For 8 crystals of space group Pm that contain nitrogen, we calculated the maximum zone-centre phonon frequency without LO shift, lattice parameter b and minimum optical phonon frequency with PBE, using VASP 6.6.1. The results are collected in the table that follows.

| crystal | max. phonon at Γ, no LO shift (cm⁻¹) | b (Å) | min. optical phonon at Γ (cm⁻¹) |
|---|---|---|---|
| ScAlB2N4 | 1178 | 2.772 | 84 |
| YAlB2N4 | 1188 | 2.821 | 40 |
| Al2GaBN4 | 892 | 3.023 | -158 |
| Si2Ge3SnN8 | 1001 | 3.102 | 91 |
| Si3GeSn2N8 | 924 | 3.116 | 86 |
| GaAlN2 | 781 | 3.172 | 117 |
| Al3BP2N2 | 813 | 3.377 | 148 |
| GaIn3N4 | 584 | 3.484 | 86 |

- No crystal here exceeds GaIn3N4 in lattice parameter b, which reaches 3.484 Å, and none falls below ScAlB2N4, at 2.772 Å.
- The lattice parameter b and the maximum zone-centre phonon frequency without LO shift are broadly linked in an inverse way, in that crystals with a larger lattice parameter b mostly show a lower maximum zone-centre phonon frequency without LO shift.
- Compare YAlB2N4 and ScAlB2N4: the lattice parameter b is larger for YAlB2N4 (2.821 Å, against 2.772 Å), while the maximum zone-centre phonon frequency without LO shift is higher (1188 cm⁻¹, against 1178 cm⁻¹).
- Of the crystals in the table, 4 contain boron. Their mean lattice parameter b is 2.998 Å, against 3.219 Å for the others.

In the table of phonon frequencies, a negative number marks an imaginary frequency. Such a value means that the structure is not stable in the form shown.